## Computed change in volume per atom and distance to the site's neighbours of selected point defects in crystals that contain germanium

The change in volume per atom and distance to the site's neighbours of 10 point defects in crystals that contain germanium were obtained from MACE-MPA-0 calculations performed with MACE and are collected in the table.

```
crystal	crystal structure	defect	change in volume (%)	mean distance to neighbours (Å)
Ge3N4	Fd-3m	In-doped, cell of 28 atoms	2.85	2.1074
In2Ge2O7	Fd-3m	P-doped, cell of 44 atoms	3.92	2.2695
Zr2SiGeO8	I-4	Bi-doped, cell of 24 atoms	3.17	2.3665
Si4Ge3C	P-43m	As-doped, cell of 32 atoms	-0.07	2.4501
SrNi2Ge	P6_3/mmc	Pd-doped, cell of 32 atoms	0.78	2.5638
Si2GeSn	P3m1	11.1% Mg	-0.55	2.5639
SiGe6	Cm	Sb-doped, cell of 28 atoms	1.63	2.6329
Ru2SiGe	P2_1	Co-doped, cell of 32 atoms	-1.04	2.7113
Ge2SnTe2Se	P3m1	Cl-doped, cell of 24 atoms	-1.16	2.8412
K3LiGe4	Pnma	Ba-doped, cell of 32 atoms	-0.63	3.8676
```

The change in volume per atom and the distance to the site's neighbours are found to change in opposite directions in most cases. A departure from this tendency is seen for Sb-doped SiGe6 and As-doped Si4Ge3C. Although the change in volume per atom of Sb-doped SiGe6 (1.63 %) is larger than that of As-doped Si4Ge3C (-0.07 %), its distance to the site's neighbours is larger, at 2.6329 Å against 2.4501 Å. The distance to the site's neighbours ranges from 2.1074 Å for In-doped Ge3N4 to 3.8676 Å for Ba-doped K3LiGe4.